We calculate the formation energy, effective electron mass and mean nearest-neighbour distance of 10 crystals that contain hafnium with PBEsol, using the unnamed plane-wave code, and collect the values in the table below. The formula alone fixes the mean atomic mass, so this column is not a calculated result.

```
crystal	formation energy (eV/atom)	mean atomic mass (u)	electron mass (mₑ)	mean nearest-neighbour distance (Å)
HfSiGe2O8 (P3m1)	-2.29	39.99	0.5	1.70
HfSi2Ge3N8 (Pm)	-0.67	40.33	0.3	1.79
HfSiGe2O8 (Pm)	-2.36	39.99	0.4	1.87
MgHfAl2O6 (P-3m1)	-2.97	35.28	1.6	1.90
ZrHfSn2O8 (Pmm2)	-2.41	52.93	0.9	1.98
ZrHfPb2O6 (Pmm2)	-2.54	78.01	0.3	2.13
BaCaHf2O6 (Pm)	-3.36	63.04	0.6	2.14
Sr2ZrHfO6 (P4/mbm)	-3.39	54.09	0.7	2.18
ZrHf2O6 (P-3m1)	-3.49	60.47	0.9	2.18
SrHfO3 (cubic perovskite)	-3.38	62.82	0.5	2.22
```

Where the formation energy is higher, the mean nearest-neighbour distance is mostly smaller. The tendency does not hold between SrHfO3 and ZrHf2O6: the formation energy is -3.38 eV/atom for SrHfO3 and -3.49 eV/atom for ZrHf2O6, but the mean nearest-neighbour distance is 2.22 Å for SrHfO3 and 2.18 Å for ZrHf2O6, so SrHfO3 has the larger mean nearest-neighbour distance. Among the 3 crystals that contain germanium, the mean formation energy is -1.77 eV/atom, against -3.08 eV/atom for all other entries. HfSi2Ge3N8 has the highest formation energy in the table, at -0.67 eV/atom, and ZrHf2O6 the lowest, at -3.49 eV/atom.